Table of density, formation energy and volume per atom for crystals that contain carbon

These are calculated values, not measured ones: density, formation energy and volume per atom for 12 crystals that contain carbon, computed with LDA using SIESTA 5.4.2. Unlike the other columns, the mean atomic mass comes from the formula, not from the calculations.

| crystal | structure | density (g/cm³) | formation energy (eV/atom) | volume per atom (Å³) | mean atomic mass (u) |
|---|---|---|---|---|---|
| Si3C2 | Imm2 | 3.1 | -0.022 | 11.65 | 21.7 |
| RbAlC2O6 | R-3 | 3.3 | -2.240 | 11.59 | 23.2 |
| Si3GeC2 | Cmc2_1 | 3.9 | 0.050 | 12.99 | 30.2 |
| ZrSi4Ge4C | R3m | 4.4 | 0.256 | 19.09 | 50.6 |
| ZrSi3Ge2C2 | R3m | 4.9 | 0.092 | 14.75 | 43.1 |
| Ge7C | Amm2 | 5.2 | 0.417 | 20.93 | 65.1 |
| Ti7TaC4 | R3m | 6.1 | -0.723 | 12.77 | 47.0 |
| SnPbCO | P3m1 | 7.8 | 0.028 | 18.72 | 88.5 |
| Nb5CN4 | R-3m | 8.4 | -1.437 | 10.53 | 53.3 |
| Ta3Nb3C2N4 | Pmm2 | 11.7 | -1.333 | 10.67 | 75.1 |
| HfTa2MoC4 | R3m | 13.1 | -0.649 | 10.82 | 85.5 |
| HfTaC2 | C2/m | 14.1 | -0.940 | 11.31 | 95.9 |

Nb5CN4 sits at the low end with a volume per atom of 10.53 Å³, and Ge7C at the high end with 20.93 Å³. There is a tendency for the volume per atom to be larger where the formation energy is higher. Ta3Nb3C2N4 has a higher formation energy than RbAlC2O6 (-1.333 eV/atom vs. -2.240 eV/atom), yet the volume per atom of Ta3Nb3C2N4 is smaller: 10.67 Å³ vs. 11.59 Å³. The 4 crystals that contain germanium have a mean volume per atom of 16.94 Å³, against 12.26 Å³ for the rest.